**Calculated density, shear modulus and volume per atom of crystals of space group I-4**

The table collects MACE-MPA-0 results from MACE for the density, shear modulus and volume per atom of 10 crystals of space group I-4.

```
crystal	density (g/cm³)	shear modulus (GPa)	volume per atom (Å³)
NaGa2AgSe4	4.6	11	26.7
AgPbBO4	6.3	14	14.6
ZnCdSn2As4	5.3	19	27.8
AgSnBO4	5.1	19	13.9
BeCdSnPbAs4	5.9	20	26.4
Al5Sb4As	4.1	26	28.4
BeSeO4	3.1	29	13.6
AgGeBO4	4.9	35	12.5
AgSiBO4	4.3	49	11.6
AlGa4N5	5.4	99	11.5
```

- The shear modulus ranges from 11 GPa for NaGa2AgSe4 to 99 GPa for AlGa4N5.
- Crystals with a larger volume per atom tend to have a lower shear modulus, although the trend is not strict.
- The tendency does not hold for Al5Sb4As and AgPbBO4. With a volume per atom of 28.4 Å³, Al5Sb4As exceeds AgPbBO4 (14.6 Å³) in this respect, but its shear modulus of 26 GPa is higher than that of AgPbBO4, which is 14 GPa.